# Ionisation energy, minimum direct gap, mean nearest-neighbour distance and electron affinity of sheets that contain bismuth

Calculated values of the ionisation energy, minimum direct gap, mean nearest-neighbour distance and electron affinity for 6 sheets that contain bismuth are collected in the table. The calculations used revPBE+D3(BJ) in CP2K.

```
crystal            form  ionisation energy (eV)  minimum direct gap (eV)  mean nearest-neighbour distance (Å)  electron affinity (eV)
Bi2Te3     single layer                     5.3                     1.28                               3.0891                     4.2
Bi4Te3S3   single layer                     5.7                     1.44                               2.8709                     4.7
Bi4Te3Se3  single layer                     5.6                     1.40                               2.9540                     4.5
Bi2Se3     single layer                     5.8                     1.37                               2.8975                     4.8
Bi2S3      single layer                     6.3                     1.51                               2.7815                     5.1
BiIO           2 layers                     6.5                     1.97                               2.6993                     4.9
```

In most cases, a crystal with a larger mean nearest-neighbour distance has a lower ionisation energy. Bi2Se3 goes against this tendency. Its mean nearest-neighbour distance is larger than that of Bi4Te3S3 (2.8975 Å against 2.8709 Å), yet its ionisation energy, 5.8 eV, is higher than the 5.7 eV of Bi4Te3S3. Of all the crystals listed, BiIO has the highest ionisation energy (6.5 eV) and Bi2Te3 the lowest (5.3 eV).